## Crystals of space group Fmm2 that contain sulfur: lattice parameter c and lattice parameter b

The table below lists lattice parameter c and lattice parameter b for 10 crystals of space group Fmm2 that contain sulfur. All values are calculated, using PET-OMAD-S in UPET.

| crystal | c (Å) | b (Å) |
|---|---|---|
| Sn2Pb2SeS3 | 8.404 | 11.76 |
| Ge2Se3S | 8.554 | 8.49 |
| Si2Se3S | 8.565 | 8.43 |
| Sn2Se3S | 8.873 | 8.85 |
| Pb2Se3S | 8.940 | 8.90 |
| Ag3SBr | 9.912 | 9.45 |
| Li3PSe2S2 | 10.226 | 8.06 |
| Ga2Tl2TeSe2S | 11.365 | 11.44 |
| In4Te2SeS | 11.442 | 11.45 |
| Zn2Cd2TeSeS2 | 11.771 | 8.28 |

I see no clear link between lattice parameter b and lattice parameter c in this table. For lattice parameter c, Zn2Cd2TeSeS2 is at the top with 11.771 Å. Sn2Pb2SeS3 is at the bottom with 8.404 Å. Look at Si2Se3S 8.565 Å, Ge2Se3S 8.554 Å, Sn2Se3S 8.873 Å, Pb2Se3S 8.940 Å. One element goes down its group, but the lattice parameter c doesn't move in one direction.